### Calculated change in volume per atom and distance to the site's neighbours of point defects in crystals that contain indium

For 16 point defects in crystals that contain indium, the table gives the change in volume per atom and distance to the site's neighbours. The calculations used PBEsol as implemented in the unnamed code.

```
crystal      crystal structure                      defect  change in volume (%)  mean distance to neighbours (Å)
InF3                      R-3c                      25% Sn                   7.1                            2.088
AlGa3In2N6                P3m1   P-doped, cell of 48 atoms                   2.7                            2.214
Sc2Ga5InN8               P-42m  Pb-doped, cell of 32 atoms                   2.1                            2.220
Mg2InAgS4                I-42m                       5% Bi                   2.0                            2.813
Al3Ga2InN6                  Cm  Eu-doped, cell of 48 atoms                   0.9                            2.227
Al2InN3                     Cm   C-doped, cell of 36 atoms                   0.7                            2.009
CuInS2                   I-42d  Na-doped, cell of 40 atoms                   0.3                            2.627
In7Te10                    R32   I-doped, cell of 34 atoms                   0.1                            2.877
In4SbAsP2                   Cm  Sn-doped, cell of 32 atoms                  -0.1                            2.767
Mg2AlIn                   P2/m  Zn-doped, cell of 32 atoms                  -0.3                            3.094
La2Al3In                  Pmm2                    8.33% Zn                  -0.3                            2.687
In4Ag3                    Amm2                    6.25% Cd                  -0.6                            3.057
GaInO3                P6_3/mmc                    12.5% Al                  -0.7                            1.881
Ga6InSb5As2                R3m                      20% Se                  -1.0                            2.548
YScAlInO6                   R3  Si-doped, cell of 40 atoms                  -1.1                            1.828
GaInAs2                   P3m1  Zn-doped, cell of 32 atoms                  -2.1                            2.424
```

The distance to the site's neighbours shows no clear trend with the change in volume per atom. The mean distance to the site's neighbours is 2.167 Å over the 4 crystals that contain nitrogen and 2.558 Å over the remaining ones. Zn-doped Mg2AlIn has the largest distance to the site's neighbours, at 3.094 Å, and Si-doped YScAlInO6 the smallest, at 1.828 Å.